For 7 crystals that contain zinc I ran PET-OMAD-S calculations in UPET. The table shows the resulting elastic constant C12, Grüneisen parameter, linear thermal expansion coefficient at 300 K and Debye temperature.

\begin{tabular}{lrrrrr}
\hline
crystal & structure & C12 (GPa) & Grüneisen parameter at 300 K & linear thermal expansion at 300 K (×10⁻⁶/K) & elastic Debye temperature (K) \\
\hline
ZnCd2Se3 & I-4m2 & 31 & 0.6 & 6.04 & 206 \\
ZnGaInSe4 & I-4 & 33 & 1.2 & 16.82 & 227 \\
Zn2CdTeSe2 & P3m1 & 38 & 0.7 & 6.81 & 215 \\
YZnPb & half-Heusler & 41 & 3.1 & 31.45 & 142 \\
ZnSiAs2 & I-42d & 51 & 0.7 & 5.41 & 362 \\
TiZn3 & Cu3Au type & 76 & 1.9 & 18.42 & 359 \\
ZnO & rock salt & 138 & 2.6 & 17.94 & 500 \\
\hline
\end{tabular}

As a rough trend, the entries with a higher Debye temperature also have a higher elastic constant C12. I'd point to ZnGaInSe4 and YZnPb as one exception. The Debye temperature is 227 K for ZnGaInSe4 and 142 K for YZnPb, while the elastic constant C12 is 33 GPa for ZnGaInSe4 and 41 GPa for YZnPb, so the elastic constant C12 of ZnGaInSe4 is lower despite its higher Debye temperature. ZnO has the highest Debye temperature in the table at 500 K, and YZnPb has the lowest Debye temperature at 142 K. Taking only the 3 crystals that contain selenium, the average Debye temperature is 216 K. The remaining crystals average 341 K.